Table of mean nearest-neighbour distance, product of resistivity and mean free path and maximum zone-centre phonon frequency without LO shift for crystals that contain hafnium

We calculate the mean nearest-neighbour distance, product of resistivity and mean free path and maximum zone-centre phonon frequency without LO shift of 14 crystals that contain hafnium with PBE, using VASP 6.6.1, and collect the results below.

| crystal | structure | mean nearest-neighbour distance (Å) | resistivity × mean free path (×10⁻¹⁶ Ω m²) | max. phonon at Γ, no LO shift (cm⁻¹) |
|---|---|---|---|---|
| ZrHfN2 | P4/mmm | 2.2814 | 6.618 | 501.40 |
| ZrHfB2 | P4/mmm | 2.4336 | 7.220 | 541.78 |
| Hf3CN2 | P-3m1 | 2.2690 | 8.592 | 595.60 |
| HfVSi | half-Heusler | 2.6669 | 9.319 | 235.04 |
| HfTaC2 | P4/mmm | 2.2707 | 9.883 | 627.81 |
| HfNbC2 | P4/mmm | 2.2746 | 9.960 | 611.99 |
| HfCoSi | half-Heusler | 2.5041 | 12.135 | 255.10 |
| HfN | NiAs type | 2.3027 | 12.641 | 642.25 |
| HfTiCN | P3m1 | 2.2383 | 12.795 | 704.77 |
| Hf2TaC3 | I4/mmm | 2.2633 | 13.202 | 644.28 |
| HfPtRuSi2 | I-4m2 | 2.4756 | 13.349 | 557.85 |
| Hf2Cd | I4/mmm | 3.0675 | 16.729 | 143.34 |
| HfB2 | P6/mmm | 2.0487 | 21.518 | 803.95 |
| ZrHfGe2 | P4/mmm | 2.7275 | 37.347 | 242.88 |

ZrHfGe2 tops the table in product of resistivity and mean free path with 37.347 ×10⁻¹⁶ Ω m². ZrHfN2 sits at the bottom with 6.618 ×10⁻¹⁶ Ω m². Across the table, the maximum zone-centre phonon frequency without LO shift and the product of resistivity and mean free path vary without a clear connection.